Below are the mean nearest-neighbour distance, formation energy and degree of spin polarisation near the Fermi level of 17 crystals of four elements. These were computed, not measured. We used PBE as run in VASP 6.6.1.

```
crystal,mean nearest-neighbour distance (Å),formation energy (eV/atom),degree of spin polarisation (%)
Ti4Cr2CN (P-3m1),2.26,-0.51,2.1
CrFeBSb (Pmn2_1),2.19,0.23,3.1
HfV2WSi4 (Pm),2.51,-0.35,3.4
Y2TiNiO6 (P4/mmm),2.04,-2.59,5.0
SrCoNiAs2 (I-4m2),2.54,-0.62,19.0
Mn2Fe3CoNi4 (P4mm),2.48,0.00,21.4
Co2Cu3AgSn2 (Amm2),2.63,0.12,32.3
SrRu2PbO6 (I-42m),2.12,-1.39,32.8
Mn2FeNi4Pt (P4mm),2.52,-0.03,34.5
Ca2VFeO6 (P4/mmm),2.03,-2.38,36.5
Sc2Fe3Ru3C2 (P-4m2),2.13,-0.22,48.5
TlCuC2O6 (R-3),1.50,-1.04,62.0
Li2IrWO6 (R-3),1.95,-1.71,68.9
TaV2MoO6 (R3),2.00,-2.12,75.3
K2FeAuH6 (P4/mmm),1.92,-0.01,80.8
FeNi2SbO6 (R3),1.97,-1.05,99.3
Mn2BiSbO6 (Cm),2.00,-1.43,100.0
```

The degree of spin polarisation near the Fermi level was highest for Mn2BiSbO6 (100.0 %) and lowest for Ti4Cr2CN (2.1 %). We saw a tendency in the table. Where the mean nearest-neighbour distance was larger, the degree of spin polarisation near the Fermi level was mostly lower. Co2Cu3AgSn2 went against this. Its mean nearest-neighbour distance was larger than that of Ti4Cr2CN (2.63 Å against 2.26 Å). Yet its degree of spin polarisation near the Fermi level was higher: 32.3 % against 2.1 %. Likewise, Mn2FeNi4Pt did not follow the pattern when set against Y2TiNiO6. Its mean nearest-neighbour distance was larger: 2.52 Å compared with 2.04 Å. Its degree of spin polarisation near the Fermi level was nevertheless higher: 34.5 % compared with 5.0 %. Among the crystals that contain oxygen, 8 in all, the degree of spin polarisation near the Fermi level averaged 60.0 %. The remaining crystals averaged 27.2 %. By mean nearest-neighbour distance, Ca2VFeO6 and Mn2BiSbO6 were almost twins, with 2.03 Å and 2.00 Å. By degree of spin polarisation near the Fermi level they were not, with 36.5 % and 100.0 %.